**Ionisation energy, minimum direct gap and electron affinity of films that contain yttrium**

I calculated the ionisation energy, minimum direct gap and electron affinity of 6 films that contain yttrium with HSE06@PBE, using GPAW 26.7.0, and collected the results in the table below. I took the crystal structures as relaxed with PBEsol and did not relax them again.

| crystal | crystal structure | film | ionisation energy (eV) | minimum direct gap (eV) | electron affinity (eV) |
|---|---|---|---|---|---|
| Na3YCl6(11-20) | R-3 | 14.1 Å | 8.08 | 6.073 | 2.005 |
| Y2Si2O7(010) | P2_1/c | 5.4 Å | 7.59 | 5.498 | 2.116 |
| Y2TeO6(10-11) | R-3 | 14.7 Å | 7.33 | 4.796 | 2.597 |
| LiYS2(11-20) | R-3m | 3.9 Å | 6.34 | 4.278 | 2.155 |
| Y2SO2(11-20) | P-3m1 | 7.5 Å | 5.30 | 3.860 | 1.537 |
| Y2AlGaN4(010) | Cm | 8.7 Å | 4.30 | 2.494 | 1.875 |

The minimum direct gap is largest for Na3YCl6(11-20), at 6.073 eV, and smallest for Y2AlGaN4(010), at 2.494 eV. Sorted by minimum direct gap, the crystals stand in exactly the same order as sorted by ionisation energy, without exception.